The table lists bulk modulus and mean nearest-neighbour distance for 10 crystals of space group Pm-3m that contain oxygen, calculated at the rigid-ion Morse level with LAMMPS.

| crystal | bulk modulus (GPa) | mean nearest-neighbour distance (Å) |
|---|---|---|
| MgNi3O4 | 186 | 2.10 |
| Mg3ZnO4 | 173 | 2.11 |
| CaZn3O4 | 150 | 2.20 |
| Ba7CaZr8O24 | 181 | 2.26 |
| SrMg3O4 | 118 | 2.29 |
| Ca3ZnO4 | 125 | 2.34 |
| BaMg3O4 | 92 | 2.37 |
| Sr3MgO4 | 84 | 2.50 |
| Sr3ZnO4 | 82 | 2.50 |
| Ba3MgO4 | 62 | 2.66 |

The bulk modulus ranges from 62 GPa for Ba3MgO4 to 186 GPa for MgNi3O4. A higher bulk modulus tends to go with a smaller mean nearest-neighbour distance. Compared with Mg3ZnO4, Ba7CaZr8O24 has a higher bulk modulus, 181 GPa against 173 GPa, but a larger mean nearest-neighbour distance, 2.26 Å against 2.11 Å. Crystals that contain strontium (3 in total) average 95 GPa in bulk modulus, the others 138 GPa.